### Computed values of elastic constant C13, density and longitudinal speed of sound for crystals of three elements

The following table holds calculated elastic constant C13, density and longitudinal speed of sound for 9 crystals of three elements. The calculations used SevenNet-0 and were run in SevenNet 0.13.0. The mean atomic mass is not a result of the calculations but follows directly from the formula.

| crystal | mean atomic mass (u) | C13 (GPa) | density (g/cm³) | longitudinal speed of sound (km/s) |
|---|---|---|---|---|
| MoSiC2 (P-4m2) | 37 | 164.8 | 5.29 | 6.7 |
| YScN2 (P4/nmm) | 40 | 108.9 | 5.06 | 7.9 |
| Ta2Co12P7 (P-6) | 61 | 195.6 | 8.92 | 5.6 |
| HfTiC2 (R3m) | 63 | 144.1 | 7.10 | 5.4 |
| NaLiHg (P-6m2) | 77 | 7.2 | 5.19 | 2.0 |
| Hf2Nb2C3 (I4/mmm) | 83 | 128.8 | 10.17 | 5.9 |
| Ga2SbAs (P-4m2) | 84 | 36.5 | 5.22 | 3.7 |
| CaLaBi (I4/mmm) | 129 | 26.4 | 6.39 | 2.8 |
| FeHgPt2 (P4/mmm) | 162 | 116.9 | 16.58 | 3.0 |

Of the crystals in the table, YScN2 has the highest longitudinal speed of sound, 7.9 km/s, and NaLiHg the lowest longitudinal speed of sound, 2.0 km/s. As a tendency, the longitudinal speed of sound is lower in those crystals whose mean atomic mass is higher. Compare Hf2Nb2C3 and HfTiC2: the first has the higher mean atomic mass, 83 u against 63 u, but its longitudinal speed of sound is higher, 5.9 km/s against 5.4 km/s. The comparison of Ga2SbAs with NaLiHg gives one more exception. The mean atomic mass is higher for Ga2SbAs (84 u) than for NaLiHg (77 u), whereas Ga2SbAs's longitudinal speed of sound of 3.7 km/s is higher than the 2.0 km/s found for NaLiHg. The 3 crystals that contain carbon have a mean longitudinal speed of sound of 6.0 km/s, the others one of 4.2 km/s.